### A table of lattice parameter a and density for crystals of the ReO3 type

The table lists the lattice parameter a and density of 7 crystals of the ReO3 type, calculated with LDA in VASP. The mean atomic mass is independent of the calculations, being determined by the formula.

```
crystal  mean atomic mass (u)  a (Å)  density (g/cm³)
WO3                     57.96   3.79             7.08
TaO3                    57.24   3.90             6.41
TaF3                    59.49   4.04             6.01
WS3                     70.00   4.61             4.74
ZrO3                    34.81   4.09             3.37
Ti3Sn                   65.58   5.06             3.37
NaCa3                   35.81   6.11             1.04
```

The smallest lattice parameter a, 3.79 Å, belongs to WO3, and the largest, 6.11 Å, to NaCa3. The lattice parameter a broadly decreases as the density increases across the table. One departure from this trend concerns WS3 and ZrO3. Although the density of WS3 is higher (4.74 g/cm³ versus 3.37 g/cm³), its lattice parameter a is larger (4.61 Å versus 4.09 Å). Splitting the table into the 3 crystals that contain oxygen and the rest gives a mean lattice parameter a of 3.93 Å for the first group and 4.96 Å for the second.